# Density of states near the Fermi level, surface energy and work function of films that contain silicon

This table gives calculated density of states near the Fermi level, surface energy and work function for 17 films that contain silicon. All values come from PBE calculations that we run in Quantum ESPRESSO.

```
crystal,crystal structure,film,DOS within 0.2 eV of the Fermi level (states/eV per atom),surface energy (J/m²),work function (eV)
Zr3VRu3Si2(10-10),P-62m,11.5 Å,0.883,2.5,3.468
Y2AlSi2(100),Immm,10.2 Å,0.636,1.4,3.569
ScNiSi(010),Pnma,4.0 Å,0.562,1.8,3.845
Ti4PdSi(11-20),P-6m2,6.7 Å,1.680,1.9,4.121
Ta2WMoSi8(010),Cmm2,12.0 Å,0.462,2.1,4.303
TaSi2(001),Fddd,8.7 Å,0.881,2.3,4.332
HfPtSi2(100),Pmn2_1,4.1 Å,0.431,1.2,4.482
HfSi(110),NiAs type,9.7 Å,0.318,1.3,4.490
WMoSi4(100),C2/m,12.2 Å,0.459,2.3,4.527
ZrHfSi4(010),Amm2,7.4 Å,0.691,1.9,4.540
TiPdSi2(010),P2_1/m,3.5 Å,0.738,1.3,4.551
TiCo2MoSi2(100),Pmn2_1,5.4 Å,1.164,2.9,4.584
Rh2SiGe(100),Pmn2_1,9.6 Å,0.487,1.5,4.631
CoPdSi2(010),P2_1/m,6.6 Å,0.579,1.7,4.658
CoNiSi2(100),Pmn2_1,4.8 Å,0.583,1.9,4.799
IrSi(100),Pnma,8.4 Å,0.641,2.5,4.990
NbReSi4(100),C2/m,15.8 Å,0.389,1.9,5.082
```

At 5.082 eV, the work function of NbReSi4(100) is the largest work function in the table. The smallest work function belongs to Zr3VRu3Si2(10-10), with 3.468 eV. We find no clear connection between the work function and the density of states near the Fermi level of these crystals.